**Table of crystals of space group Cmc2_1 with volume per atom and formation energy**

This table holds volume per atom and formation energy of 12 crystals of space group Cmc2_1. None of it is measured. I calculated everything with PBEsol in GPAW.

```
crystal   volume per atom (Å³)  formation energy (eV/atom)
ScTaO4                  12.631                     -3.1147
NbAlO4                  11.877                     -2.6867
Al3PN2                  13.076                     -1.0380
Na2Se3                  23.656                     -0.6525
Ge2N2O                  13.970                     -0.6018
Pd4Si3Ge                14.925                     -0.5847
Pd3PtGe4                15.903                     -0.5244
WP2                     14.516                     -0.4879
GeSnSe2                 24.385                     -0.3215
Al3Sb2P                 25.861                     -0.2528
Ag2GeTe3                30.149                     -0.0179
Si3Ge2C                 16.792                      0.0858
```

Si3Ge2C has the highest formation energy in the table, 0.0858 eV/atom. ScTaO4 has the lowest, -3.1147 eV/atom. Where the formation energy is higher, the volume per atom is mostly larger as well.

One exception: WP2 has a higher formation energy than Na2Se3, -0.4879 eV/atom against -0.6525 eV/atom, but its volume per atom is smaller, 14.516 Å³ against 23.656 Å³. The 3 crystals that contain oxygen have a mean formation energy of -2.1344 eV/atom. The others average -0.4215 eV/atom.